### Computed densities of states near the Fermi level of selected crystals that contain scandium

For 8 crystals that contain scandium, the densities of states near the Fermi level were calculated with PBEsol using FLEUR MaX-R8.1, and the results are given below. Before these calculations, the structures were relaxed with a different method, PBE. The mean atomic mass was not calculated with the method above. It follows from the chemical formula.

| crystal | mean atomic mass (u) | DOS within 0.2 eV of the Fermi level (states/eV per atom) |
|---|---|---|
| ScAl (CsCl type) | 35.97 | 0.42 |
| Sc2AlGaP4 (P4/mmm) | 38.81 | 0.27 |
| Li2ScTiRh4 (R-3m) | 64.79 | 0.46 |
| Li2ScVRh4 (R-3m) | 65.18 | 0.60 |
| Y4MgScFe2 (R-3m) | 67.07 | 1.71 |
| Sc2In (P6_3/mmc) | 68.24 | 1.38 |
| Y4MgScIr2 (R-3m) | 101.17 | 0.81 |
| ScHf3 (P6_3/mmc) | 145.11 | 0.74 |

Crystals with a higher density of states near the Fermi level mostly have a higher mean atomic mass as well. Compared with ScHf3, Y4MgScFe2 has a higher density of states near the Fermi level (1.71 states/eV per atom against 0.74 states/eV per atom) but a lower mean atomic mass (67.07 u against 145.11 u), which runs against the trend. Among these crystals, the density of states near the Fermi level is highest for Y4MgScFe2 (1.71 states/eV per atom) and lowest for Sc2AlGaP4 (0.27 states/eV per atom).

Some of the crystals considered here exist only on paper, and the calculations do not show whether all of them can be made.